Outward shift of the neighbours, maximum shift of a host atom and defect formation energy, computed for point defects in crystals that contain aluminium

This table covers 13 point defects in crystals that contain aluminium. Their outward shift of the neighbours, maximum shift of a host atom and defect formation energy were calculated with PBEsol using VASP.

```
crystal       crystal structure                                                            defect  mean outward shift of neighbours (Å)  max. shift of a host atom (Å)  defect formation energy (eV)
AlFeBi2O6                    R3                 Al-on-Bi antisite (site 2 of 2), cell of 40 atoms                                  -0.3                           0.46                         -2.20
AlGa3P4                    Pmm2                 Al-on-Ga antisite (site 2 of 2), cell of 32 atoms                                   0.0                           0.01                         -0.32
LaYAl2O6                    R32                                Y-on-La antisite, cell of 40 atoms                                  -0.1                           0.10                          0.03
MgZnAl2Ga2O8               Imm2                               Mg-on-Ga antisite, cell of 28 atoms                                   0.1                           0.07                          0.56
Al3CoAg2                   P3m1        Ag vacancy (next to 6 Ag, 3 Al and 3 Co), cell of 23 atoms                                  -0.1                           0.29                          0.96
AlIn2Sb2As                 P3m1                As-on-In antisite (next to 4 Sb), cell of 24 atoms                                   0.0                           0.03                          1.09
InAlSb2                   P-4m2                               Sb-on-In antisite, cell of 32 atoms                                   0.1                           0.14                          1.46
Al3InHg2Se8                  C2                        Se vacancy (site 1 of 4), cell of 27 atoms                                  -0.3                           1.49                          2.19
AlGaIn2AsP3                Amm2         P vacancy (next to 1 Al, 1 Ga and 2 In), cell of 31 atoms                                  -0.2                           0.57                          2.73
Al2NiCuPt                  P3m1  Al vacancy (next to 3 Al, 3 Cu, 2 Ni and 3 Pt), cell of 29 atoms                                   0.0                           0.14                          3.11
Sc2AlGaO6                    R3                 Ga-on-Sc antisite (site 1 of 2), cell of 40 atoms                                  -0.1                           0.11                          4.01
AlGa5P6                      Pm                        Ga vacancy (site 5 of 5), cell of 23 atoms                                  -0.1                           0.16                          4.14
Sc3AlN4                    C2/m                        Sc vacancy (site 2 of 3), cell of 47 atoms                                   0.1                           0.14                          9.22
```

The Se vacancy in Al3InHg2Se8 shows the largest maximum shift of a host atom in the table (1.49 Å), while the Al-on-Ga antisite in AlGa3P4 shows the smallest (0.01 Å). Crystals with a larger maximum shift of a host atom tend to have a smaller outward shift of the neighbours. Compared with the Al-on-Ga antisite in AlGa3P4, the Sb-on-In antisite in InAlSb2 has a larger maximum shift of a host atom, 0.14 Å against 0.01 Å. Even so, its outward shift of the neighbours of 0.1 Å is larger than that of the Al-on-Ga antisite in AlGa3P4, 0.0 Å. The 4 crystals that contain indium have a mean maximum shift of a host atom of 0.56 Å. The others average 0.16 Å. All defects here are neutral. Their energies refer to atoms exchanged with the pure elements.